Results for films with (11-20) faces: band gap and ionisation energy

The band gap and ionisation energy of 6 films with (11-20) faces were computed at the PBE level with GPAW 26.7.0. The table below collects the results. These calculations started from structures that had already been relaxed with PBEsol.

| crystal | crystal structure | film | band gap (eV) | ionisation energy (eV) |
|---|---|---|---|---|
| GaInSb2(11-20) | P3m1 | 4.5 Å | 1.3 | 4.85 |
| ZnHgSe2(11-20) | P3m1 | 4.1 Å | 2.2 | 5.70 |
| Al2SbP(11-20) | R3m | 4.1 Å | 1.9 | 5.36 |
| MgTiIn2N4(11-20) | P-6m2 | 8.8 Å | 0.4 | 4.40 |
| Al2AsP(11-20) | R3m | 11.8 Å | 1.1 | 5.49 |
| MgZnSe2(11-20) | P3m1 | 10.2 Å | 2.3 | 5.94 |

A higher ionisation energy generally went together with a larger band gap. One exception was Al2AsP(11-20): its ionisation energy was higher than that of GaInSb2(11-20) (5.49 eV against 4.85 eV), yet its band gap was smaller (1.1 eV against 1.3 eV). MgZnSe2(11-20) had the largest band gap in the table (2.3 eV), and MgTiIn2N4(11-20) had the smallest band gap (0.4 eV).